**Calculated shear modulus, maximum zone-centre phonon frequency without LO shift and elastic constant C33 for crystals that contain iron**

The shear modulus, maximum zone-centre phonon frequency without LO shift and elastic constant C33 shown here for 8 crystals that contain iron were obtained by calculation, with SevenNet-0 as the method and SevenNet as the program.

```
crystal     structure  shear modulus (GPa)  max. phonon at Γ, no LO shift (cm⁻¹)  C33 (GPa)
Fe3Co3S8         R-3m                 32.9                                377.88     176.04
Fe2Ni5Ir       I4/mmm                 50.2                                265.12     208.81
FeNiPt           P3m1                 40.3                                301.05     299.23
MnFe4W         P6_3mc                 72.3                                398.50     304.14
Fe2CoNi          R-3m                 50.5                                300.21     329.44
CaFeCO2        P4/mmm                 69.7                                990.01     456.71
FeCo3Ni3Pd      P-4m2                 57.5                                253.33     247.95
MnFeCo2          P4mm                100.8                                341.40     432.34
```

If we compare the shear modulus with the elastic constant C33, we find that the two rise together for the most part. One exception is Fe2Ni5Ir compared with FeNiPt. Although the shear modulus of Fe2Ni5Ir is higher, at 50.2 GPa against 40.3 GPa, its elastic constant C33 of 208.81 GPa is lower than the 299.23 GPa of FeNiPt. Compare Fe2Ni5Ir with Fe2CoNi. The shear modulus is almost equal (50.2 GPa against 50.5 GPa), while the elastic constant C33 is 208.81 GPa for the one and 329.44 GPa for the other. The elastic constant C33 spans from 176.04 GPa for Fe3Co3S8 up to 456.71 GPa for CaFeCO2.